## Table of formation energy, volume per atom and density for crystals that contain germanium

This entry collects formation energy, volume per atom and density for 8 crystals that contain germanium. The values come from PET-MAD-S 1.6 calculations carried out in UPET.

<table>
<tr><th>crystal</th><th>formation energy (eV/atom)</th><th>volume per atom (Å³)</th><th>density (g/cm³)</th></tr>
<tr><td>Si3Ge4Sn3 (R3m)</td><td>0.1011</td><td>25.47</td><td>4.8</td></tr>
<tr><td>HfVGe (I4/mmm)</td><td>-0.6747</td><td>16.43</td><td>10.2</td></tr>
<tr><td>TiGe (P-3m1)</td><td>0.1005</td><td>20.66</td><td>4.8</td></tr>
<tr><td>TiTaSi3Ge (C2)</td><td>-0.4481</td><td>14.52</td><td>7.4</td></tr>
<tr><td>SiGe3 (P-6m2)</td><td>0.0207</td><td>22.16</td><td>4.6</td></tr>
<tr><td>Hf5Ge2SnC2 (R3m)</td><td>-0.0802</td><td>20.52</td><td>9.6</td></tr>
<tr><td>SiGe5N8 (I-4)</td><td>-0.3064</td><td>10.93</td><td>5.5</td></tr>
<tr><td>Si3GeSnC3 (Pmm2)</td><td>0.1596</td><td>13.51</td><td>4.8</td></tr>
</table>

In terms of density, HfVGe comes top with 10.2 g/cm³ and SiGe3 bottom with 4.6 g/cm³. There is a broad tendency for the density to fall as the formation energy rises, with some exceptions. Compare Si3Ge4Sn3 and SiGe3: the formation energy is higher for Si3Ge4Sn3 (0.1011 eV/atom as opposed to 0.0207 eV/atom), yet the density of Si3Ge4Sn3 is higher, at 4.8 g/cm³ against 4.6 g/cm³.